### Calculated density and minimum optical phonon frequency for crystals of space group Pm

This section looks at 15 crystals of space group Pm. For each of them, the density and minimum optical phonon frequency were calculated with PET-OMat-S, using UPET.

```
crystal	density (g/cm³)	min. optical phonon at Γ (cm⁻¹)
Y2GaBN4	5.3	-414.1
PtGe3Te2SeS	7.0	16.8
Zn2Pb2Se3S	6.7	25.6
ZrPt7Si5Ge3	11.4	30.3
Mg3Zn2Cd3Se8	4.5	31.9
BaCa7Zn4S12	3.3	40.6
Nb3IrSi4	8.0	64.6
YAlIn2N4	5.5	88.9
FePd3B4	8.7	94.0
Co2PtIrSi4	9.6	99.1
Co2PtRuSi4	8.4	111.7
Zr2HfMoSi4	7.1	126.5
Al2Ga2PN3	4.2	130.9
ScNbNi2	6.9	144.6
ZrV3Si4	5.1	169.1
```

Among these crystals, the density is highest for ZrPt7Si5Ge3 (11.4 g/cm³) and lowest for BaCa7Zn4S12 (3.3 g/cm³). Comparing the minimum optical phonon frequency with the density does not show a clear pattern in this table. The mean density is 9.1 g/cm³ for the 4 crystals that contain platinum and 5.9 g/cm³ for the others. Some of the phonon frequencies in the table are listed as negative numbers. These represent imaginary frequencies, and they show that the structure is not stable in the form given here.